## Surface energy, electron affinity and minimum direct gap for a set of films that contain titanium

For 14 films that contain titanium, the surface energy, electron affinity and minimum direct gap below were calculated with PBE in GPAW.

```
crystal	crystal structure	film	surface energy (J/m²)	electron affinity (eV)	minimum direct gap (eV)
TiWO5(100)	Pmn2_1	9.5 Å	0.7	5.4	1.546
TiSnS4(110)	Imma	5.1 Å	0.2	5.2	0.880
Ti3Se4(0001)	P6_3/m	5.3 Å	0.7	4.3	0.189
TiSiO4(010)	Cmmm	15.9 Å	1.0	6.7	0.816
SrTiO3(100)	I4/mcm	8.3 Å	0.9	3.7	2.398
TiPdSi2(010)	Pmc2_1	4.8 Å	1.2	4.4	0.284
TiO2(001)	rutile	7.4 Å	1.6	4.1	1.624
Rb2TiCl6(111)	Fm-3m	11.8 Å	0.1	4.5	2.259
TiWO4(001)	P2/c	9.8 Å	0.7	4.7	0.637
TiSnPb2O6(100)	I4/m	11.4 Å	0.8	3.9	2.114
ZrTiPb2O6(010)	Amm2	16.1 Å	0.6	2.9	2.514
TiS2(001)	Fd-3m	9.8 Å	0.4	5.7	0.202
LaTiTaO6(11-20)	P312	7.9 Å	1.1	3.8	2.772
NaLaTi2O6(100)	I-42m	10.9 Å	0.8	3.8	2.496
```

Of these, LaTiTaO6(11-20) has the largest minimum direct gap (2.772 eV) and Ti3Se4(0001) the smallest minimum direct gap (0.189 eV). Where the minimum direct gap is larger, the electron affinity tends to be smaller. TiWO5(100) breaks this tendency: its minimum direct gap is larger than that of Ti3Se4(0001) (1.546 eV against 0.189 eV), yet its electron affinity is larger (5.4 eV against 4.3 eV). Another exception follows from TiSnS4(110) and TiPdSi2(010). Although TiSnS4(110) has a larger minimum direct gap (0.880 eV, against 0.284 eV for TiPdSi2(010)), its electron affinity is larger: 5.2 eV against 4.4 eV.